For 10 crystals that contain oxygen, Young's modulus and band gap were calculated with r2SCAN+D3(BJ)-ATM using the unnamed code. The results are listed below.

```
crystal             Young's modulus (GPa)  band gap (eV)
SiGeO4 (P-42_1m)                   456.12            4.0
NbSiO4 (Cmmm)                      430.38            0.0
SnSiO4 (Cmmm)                      360.88            3.1
ScAlO3 (R3c)                       281.45            5.3
Ba2AlSbO6 (P4/mmm)                 274.66            1.1
KLaHf2O6 (P4/mmm)                  252.19            4.0
LaTaSi2O8 (I-4m2)                  197.49            3.4
AsPO4 (Cmcm)                       125.67            1.6
V2O5 (P-1)                          60.05            2.2
KBa4Bi3O (I4/mcm)                   43.72            1.1
```

The data show no consistent pattern between Young's modulus and band gap. Band gap is largest for ScAlO3 (5.3 eV) and smallest for NbSiO4 (0.0 eV).